Lattice parameter a and density of crystals of space group P3m1 that contain sulfur

For 11 crystals of space group P3m1 that contain sulfur, the table gives lattice parameter a and density. The values come from SevenNet-l3i5+D3(BJ) calculations that I run in SevenNet. The mean atomic mass is taken from the formula, not from the calculations. Whether all of these crystals can be made is not something these calculations show, and some exist only on paper.

```
crystal     a (Å)  density (g/cm³)  mean atomic mass (u)
Mo4Se7S     3.267              6.8                    81
Ge2SeS3     3.470              4.4                    53
Sn4SeS7     3.682              4.6                    65
Ga2SeS      3.686              4.5                    63
ZrSnSeS3    3.687              4.6                    64
Sn2SeS3     3.703              4.8                    69
Ga3InSe3S   3.799              4.9                    74
GaIn5Se5S   3.971              5.2                    89
ZnHgS2      3.972              6.1                    83
Cd3Sn3Se5S  4.223              4.9                    93
Cd3Se2S     4.266              5.3                    88
```

I see a tendency for the mean atomic mass to be higher in crystals whose lattice parameter a is larger. ZrSnSeS3 and Mo4Se7S go against this: ZrSnSeS3 has the larger lattice parameter a (3.687 Å against 3.267 Å), yet its mean atomic mass is lower, 64 u against 81 u. Mo4Se7S has the smallest lattice parameter a, 3.267 Å, and Cd3Se2S the largest, 4.266 Å.